**Computed density, mean nearest-neighbour distance and formation energy of selected crystals of space group I-42d**

The table lists the density, mean nearest-neighbour distance and formation energy of 16 crystals of space group I-42d, calculated with PET-OMAD-S+D3(BJ) in UPET. The mean atomic mass in the table is not a calculated result but follows directly from the formula.

| crystal | density (g/cm³) | mean atomic mass (u) | mean nearest-neighbour distance (Å) | formation energy (eV/atom) |
|---|---|---|---|---|
| MgSnN2 | 5.201 | 43 | 2.067 | -0.54 |
| MgCdS2 | 3.642 | 50 | 2.438 | -1.08 |
| ZnSnAs2 | 5.720 | 83 | 2.465 | -0.09 |
| CuInS2 | 4.999 | 61 | 2.308 | -0.55 |
| Hf2SiN4 | 8.793 | 63 | 1.830 | -1.59 |
| InCuTe2 | 6.285 | 108 | 2.591 | -0.12 |
| AgGaS2 | 4.940 | 60 | 2.320 | -0.57 |
| ZnGeSb2 | 5.853 | 95 | 2.588 | 0.09 |
| ZnGeAs2 | 5.502 | 72 | 2.414 | -0.07 |
| ZnSiP2 | 3.543 | 39 | 2.258 | -0.29 |
| MgPbP2 | 4.804 | 73 | 2.524 | 0.02 |
| AlCuSe2 | 5.003 | 62 | 2.369 | -0.52 |
| GaCuSe2 | 5.819 | 73 | 2.367 | -0.39 |
| MgGeP2 | 3.094 | 40 | 2.360 | -0.26 |
| AlCuS2 | 3.660 | 39 | 2.249 | -0.88 |
| Zr2SiN4 | 5.182 | 38 | 1.833 | -1.51 |

- As a tendency, the density increases with the mean atomic mass, so crystals with a higher mean atomic mass mostly show a higher density.
- The tendency does not hold for MgCdS2 and Zr2SiN4. Although the mean atomic mass of MgCdS2 is higher (50 u against 38 u), its density is lower (3.642 g/cm³ against 5.182 g/cm³).
- Although MgCdS2 has heavier atoms than Zr2SiN4, its density is lower. The reason is the volume per atom, which is 22.893 Å³ for MgCdS2 and only 12.202 Å³ for Zr2SiN4.
- The density of Hf2SiN4, 8.793 g/cm³, is the highest value in the table, and that of MgGeP2, 3.094 g/cm³, is the lowest.
- Hf2SiN4 and AlCuSe2 have nearly the same mean atomic mass (63 u and 62 u) but clearly different densities (8.793 g/cm³ and 5.003 g/cm³).